Table of density of states near the Fermi level, change in volume per atom and distance to the site's neighbours for point defects in crystals that contain aluminium

Below are the density of states near the Fermi level, change in volume per atom and distance to the site's neighbours for 18 point defects in crystals that contain aluminium. All values come from r2SCAN calculations that I ran in the unnamed code.

| crystal | crystal structure | defect | DOS within 0.4 eV of the Fermi level (states/eV per atom) | change in volume (%) | mean distance to neighbours (Å) |
|---|---|---|---|---|---|
| ThAl2 | cubic Laves | Ni-doped, cell of 24 atoms | 0.77 | −1.759 | 2.7274 |
| NbAl2Ni | I-4m2 | Ga-doped, cell of 36 atoms | 0.77 | −0.050 | 2.7473 |
| Nb4Al3 | P6/mmm | Mo-doped, cell of 28 atoms | 0.76 | −0.760 | 3.0354 |
| AlCo | CsCl type | Ge-doped, cell of 32 atoms | 0.53 | 0.121 | 2.4247 |
| TiAlCu2 | Heusler | Si-doped, cell of 32 atoms | 0.43 | −0.598 | 2.5546 |
| CaAl2Ni3 | P6/mmm | Sr-doped, cell of 36 atoms | 0.42 | 0.976 | 3.2006 |
| Al12CuRu | Amm2 | Cd-doped, cell of 56 atoms | 0.37 | 0.834 | 2.9194 |
| Al2Cu | I4/mcm | 6.25% V | 0.36 | 0.820 | 2.5564 |
| Ti4TaAl2C3 | R3m | Cl-doped, cell of 40 atoms | 0.36 | 1.204 | 2.2903 |
| Al | I4/mmm | 1.56% Ru | 0.35 | −0.670 | 2.7449 |
| La2Al7Cu | P4mm | Ag-doped, cell of 40 atoms | 0.34 | 0.994 | 2.5932 |
| La2MgZn3Al4 | P-4m2 | Sn-doped, cell of 30 atoms | 0.31 | 1.234 | 2.7220 |
| Al3Cu3Ag | R3m | 8.33% Sn | 0.29 | 2.563 | 2.8740 |
| Zn3Al2Pt3 | Pm | Pb-doped, cell of 32 atoms | 0.28 | 4.504 | 2.9802 |
| HfAl3 | I4/mmm | Sc-doped, cell of 40 atoms | 0.26 | 0.239 | 2.8870 |
| ZrAl3 | I4/mmm | Sn-doped, cell of 40 atoms | 0.26 | 0.971 | 2.9533 |
| AlCu | C2/m | 5% Hg | 0.21 | 1.274 | 2.7475 |
| VAl3 | I4/mmm | 20% Ta | 0.19 | 1.819 | 2.7804 |

In general, a higher density of states near the Fermi level goes with a smaller change in volume per atom in this set, with some exceptions. One exception is Cl-doped Ti4TaAl2C3: its density of states near the Fermi level is higher than that of Sc-doped HfAl3 (0.36 states/eV per atom against 0.26 states/eV per atom), yet its change in volume per atom is larger (1.204 % against 0.239 %).